### Crystals of four elements compared by density and volume per atom

Here we compare density and volume per atom for 13 crystals of four elements. The values come from calculations with PET-MAD-S 1.6, run in UPET 0.3.1. The mean atomic mass is not a calculated result. It follows from the formula. Not all of these crystals may be possible to make. The calculations do not settle this, and some exist only on paper.

```
crystal              mean atomic mass (u)  density (g/cm³)  volume per atom (Å³)
Cs2GePbI6 (P4/m)                   130.71              4.7                 45.83
Sn2Bi2Te4Se (Cm)                   138.31              6.6                 34.57
GaIn2Sb2P (I-4m2)                   95.64              5.3                 29.69
ZnCd2Te2S (P3m1)                    96.24              5.4                 29.54
Ga2AgAuS4 (P222_1)                  71.57              5.5                 21.52
AlIn2AsP2 (P-3m1)                   65.58              5.5                 19.80
Al2AsPO8 (I-4)                      23.99              2.5                 15.92
ZrHf2Pb3O9 (P4/mmm)                 80.92              9.5                 14.17
Zr3Hf3N4O6 (Cm)                     60.07              7.1                 14.14
ReWMo2O12 (Imm2)                    47.12              5.6                 13.87
YSc4In3N8 (Pm)                      45.33              6.2                 12.19
Na2ZnHgH6 (Fm-3m)                   31.80              4.8                 10.98
HfTiSi2O8 (Pm)                      34.21              5.9                  9.58
```

At the top of the range is Cs2GePbI6, with the largest volume per atom: 45.83 Å³. At the bottom is HfTiSi2O8, with 9.58 Å³. In most cases, the volume per atom is larger when the mean atomic mass is higher. This is a tendency, not a law. Take ReWMo2O12 and Al2AsPO8. ReWMo2O12 has the higher mean atomic mass, 47.12 u against 23.99 u. But its volume per atom is smaller, 13.87 Å³ against 15.92 Å³. This is not the only exception. ZrHf2Pb3O9 has a higher mean atomic mass than AlIn2AsP2, at 80.92 u against 65.58 u. But the volume per atom of ZrHf2Pb3O9 is smaller than that of AlIn2AsP2: 14.17 Å³ compared with 19.80 Å³. Group the crystals by whether they contain oxygen. There are 5 that do, with a mean volume per atom of 13.54 Å³. The others have a mean of 25.52 Å³.